The table lists effective electron mass and band gap for 7 crystals of four elements, all calculated with PBE in CP2K 2026.2.

```json
[
  {"crystal": "Al2Ga2BP5 (R3m)", "electron mass (mₑ)": 0.220, "band gap (eV)": 0.8},
  {"crystal": "LaYSc2O6 (R32)", "electron mass (mₑ)": 0.848, "band gap (eV)": 3.9},
  {"crystal": "ScAl2BiO6 (P-3m1)", "electron mass (mₑ)": 0.430, "band gap (eV)": 2.0},
  {"crystal": "Cs2ZrZn3F12 (R-3m)", "electron mass (mₑ)": 0.542, "band gap (eV)": 3.8},
  {"crystal": "Li5PS4Cl2 (Amm2)", "electron mass (mₑ)": 1.354, "band gap (eV)": 2.6},
  {"crystal": "HfGePb2N4 (Cm)", "electron mass (mₑ)": 0.535, "band gap (eV)": 1.8},
  {"crystal": "NaPSeS (R3m)", "electron mass (mₑ)": 0.182, "band gap (eV)": 0.6}
]
```

In effective electron mass, the table spanned 0.182 mₑ (NaPSeS) to 1.354 mₑ (Li5PS4Cl2). Where the effective electron mass was larger, the band gap was mostly larger too. The comparison of Li5PS4Cl2 with LaYSc2O6 ran the other way. With 1.354 mₑ against 0.848 mₑ, Li5PS4Cl2 had the larger effective electron mass, yet its band gap of 2.6 eV was smaller than the 3.9 eV of LaYSc2O6. A similar effective electron mass (0.542 mₑ for Cs2ZrZn3F12, 0.535 mₑ for HfGePb2N4) did not mean a similar band gap, which came out as 3.8 eV and 1.8 eV.